**Results for volume per atom and formation energy of crystals that contain vanadium**

For 9 crystals that contain vanadium, the volume per atom and formation energy were calculated with SCAN using VASP, and the values are given below. Unlike the other columns, the mean atomic mass follows directly from the formula.

| crystal | mean atomic mass (u) | volume per atom (Å³) | formation energy (eV/atom) |
|---|---|---|---|
| Nb5VN6 (P-6) | 50 | 11.04 | -1.3148 |
| TaVC2 (P4/mmm) | 64 | 10.08 | -0.5448 |
| TiV3N4 (Pm-3m) | 32 | 8.79 | -1.3786 |
| VAuO3 (R-3) | 59 | 12.05 | -1.5356 |
| TiVAs (P4/nmm) | 58 | 15.69 | -0.4898 |
| NbVSi (P3m1) | 57 | 15.85 | 0.0391 |
| V2N (rutile) | 39 | 10.55 | -1.0224 |
| VWSi2 (Pmmm) | 73 | 13.40 | -0.0570 |
| LiVO3 (R-3) | 21 | 9.62 | -2.5685 |

Crystals with a higher formation energy tend to have a larger volume per atom as well. An exception is found in TaVC2 and VAuO3: the formation energy of TaVC2 is higher (-0.5448 eV/atom against -1.5356 eV/atom), yet its volume per atom is smaller (10.08 Å³ against 12.05 Å³). The volume per atom ranges from 8.79 Å³ for TiV3N4 to 15.85 Å³ for NbVSi.